Calculated values of density and minimum direct gap for crystals of space group Cmcm

The table lists the density and minimum direct gap of 8 crystals of space group Cmcm, which we calculate with r2SCAN in GPAW.

| crystal | density (g/cm³) | minimum direct gap (eV) |
|---|---|---|
| Cu2AgBr3 | 5.1 | 1.11 |
| RbAuSe | 6.1 | 2.39 |
| Si | 2.1 | 0.78 |
| Ag2S | 6.7 | 1.59 |
| ZnPtO3 | 10.0 | 1.88 |
| TlPbI3 | 6.2 | 2.50 |
| LiI | 3.5 | 4.85 |
| NaBF4 | 2.6 | 9.34 |

Sorting by density leaves the minimum direct gap without a clear pattern. NaBF4 has the largest minimum direct gap in the table, 9.34 eV, and Si has the smallest minimum direct gap, 0.78 eV.